Table of calculated band gap, Grüneisen parameter, linear thermal expansion coefficient at 300 K and bulk modulus for crystals of space group R-3

The table below lists the band gap, Grüneisen parameter, linear thermal expansion coefficient at 300 K and bulk modulus of 10 crystals of space group R-3, calculated with PBEsol in VASP.

```
crystal,band gap (eV),Grüneisen parameter at 300 K,linear thermal expansion at 300 K (×10⁻⁶/K),bulk modulus (GPa)
ZnSiO3,3.8,1.5,8,206.32
MgTiO3,3.6,1.4,8,175.23
PdPt3As8,0.0,1.5,7,149.07
CaSnB2O6,3.9,0.8,5,124.10
SrSnB2O6,3.8,0.6,4,113.95
MgTiS3,0.8,1.4,12,79.06
PdPt2Te6,0.0,1.2,10,67.89
MgTiSe3,0.2,1.6,15,64.38
GaInF6,4.4,0.6,22,27.72
CdSnF6,3.9,0.5,30,15.14
```

Across the table, the bulk modulus tends to decrease as the linear thermal expansion coefficient at 300 K increases, though not in every case. The tendency does not hold for ZnSiO3 and SrSnB2O6: with 8 ×10⁻⁶/K the linear thermal expansion coefficient at 300 K of ZnSiO3 is larger than the 4 ×10⁻⁶/K of SrSnB2O6, while the bulk modulus of ZnSiO3, 206.32 GPa, is higher than that of SrSnB2O6, 113.95 GPa. The bulk modulus decreases monotonically in the series MgTiO3 175.23 GPa, MgTiS3 79.06 GPa, MgTiSe3 64.38 GPa, where only one element varies, down a group of the periodic table.